Below are the band gaps of 9 crystals with the rock-salt structure. These were computed, not measured. We used G0W0@PBE as run in VASP. A prior relaxation with r2SCAN supplied the crystal structures. Unlike the other columns, the mean atomic mass was not computed. It was derived from the formula.

```
crystal,band gap (eV),mean atomic mass (u)
LiF,13.7,13.0
LiCl,9.0,21.2
LiBr,7.3,43.4
NaBr,6.7,51.4
KI,6.2,83.0
LiI,6.1,66.9
CaO,6.0,28.0
CsH,4.3,67.0
AgBr,1.8,93.9
```

The band gap was largest for LiF (13.7 eV) and smallest for AgBr (1.8 eV). A higher mean atomic mass generally went with a smaller band gap. This was a tendency, not a strict rule.

An exception appeared with NaBr. Its mean atomic mass of 51.4 u exceeded the 28.0 u of CaO. Its band gap of 6.7 eV was nonetheless larger than that of CaO, which was 6.0 eV. Down one group of the periodic table, the band gap went down step by step: LiF 13.7 eV, LiCl 9.0 eV, LiBr 7.3 eV, LiI 6.1 eV.